### Calculation of volume per atom, transverse speed of sound and Young's modulus for crystals of two elements

Calculated values of the volume per atom, transverse speed of sound and Young's modulus are reported here for 14 crystals of two elements. All calculations were carried out in VASP at the PBEsol level.

```
crystal             volume per atom (Å³)  transverse speed of sound (km/s)  Young's modulus (GPa)
FeSi2 (P4/mmm)                     12.22                              5.10                 324.33
CaO (rock salt)                    13.62                              4.84                 195.43
TiBe (CsCl type)                   12.26                              4.49                 194.55
Al5Co (I4/mcm)                     15.25                              3.83                 133.46
CaSe (rock salt)                   25.36                              2.98                  85.16
Ir7Sb (Fm-3m)                      14.71                              2.89                 442.58
Nb3Cu (Cmmm)                       16.04                              2.39                 138.55
Nb3W (Fm-3m)                       16.89                              2.05                 133.00
TaV2 (cubic Laves)                 14.61                              1.95                 114.42
CdS (P6_3mc)                       24.81                              1.91                  48.26
LaBr3 (P6_3/m)                     30.22                              1.78                  41.94
InTe (I4/mcm)                      30.62                              1.60                  41.62
InAg3 (Pmm2)                       17.81                              1.55                  67.82
Ag2Se (Cmcm)                       21.67                              1.13                  26.08
```

- Of all entries, Ir7Sb has the highest Young's modulus, at 442.58 GPa, while Ag2Se has the lowest, at 26.08 GPa.
- Crystals with a higher Young's modulus tend to have a higher transverse speed of sound as well.
- This tendency is not followed by Ir7Sb and TiBe. Although Ir7Sb has the higher Young's modulus (442.58 GPa, compared with 194.55 GPa for TiBe), its transverse speed of sound of 2.89 km/s is lower than the 4.49 km/s of TiBe.
- A clear difference in transverse speed of sound is found between Al5Co (3.83 km/s) and Nb3W (2.05 km/s), despite a nearly identical Young's modulus of 133.46 GPa and 133.00 GPa.